**Table: Young's modulus, formation energy and bulk modulus of crystals that contain copper**

For 15 crystals that contain copper, the Young's modulus, formation energy and bulk modulus were calculated with SevenNet-0 using SevenNet 0.13.0, and the results are collected in the table below.

| crystal | Young's modulus (GPa) | formation energy (eV/atom) | bulk modulus (GPa) |
|---|---|---|---|
| CuSi2SnO6 (C2/c) | 92.69 | -2.01 | 71.47 |
| ZnCuO2 (F-43m) | 66.06 | -0.93 | 128.35 |
| TiNbAl5Cu2Rh5 (P4mm) | 82.77 | -0.76 | 156.95 |
| Cu2PF (P-4m2) | 47.40 | -0.52 | 94.92 |
| Al2CuPtRu2 (P4/mmm) | 117.84 | -0.46 | 172.17 |
| Al2NiCu (Cm) | 87.30 | -0.44 | 135.89 |
| Zn2AlCuTe4 (Ama2) | 43.76 | -0.43 | 46.97 |
| Mn3Al6CoCu2 (P4/mmm) | 137.82 | -0.33 | 130.28 |
| AlCuTe2 (Pmn2_1) | 42.27 | -0.32 | 48.17 |
| CuAu3Sn4 (C2/m) | 27.56 | -0.16 | 70.49 |
| InNiCuSb (P2_1) | 43.34 | -0.09 | 88.65 |
| TiNbCu2 (P4mm) | 78.24 | -0.07 | 164.17 |
| FeNi6Cu (Cmmm) | 141.12 | 0.00 | 179.58 |
| CuAg2Sn (Pm) | 36.50 | 0.02 | 83.48 |
| Co2CuPd (P4mm) | 139.86 | 0.04 | 146.92 |

The formation energy and the bulk modulus do not appear to be related in any clear way for these crystals. At the top of the range for formation energy is Co2CuPd, with 0.04 eV/atom. At the bottom is CuSi2SnO6, with -2.01 eV/atom.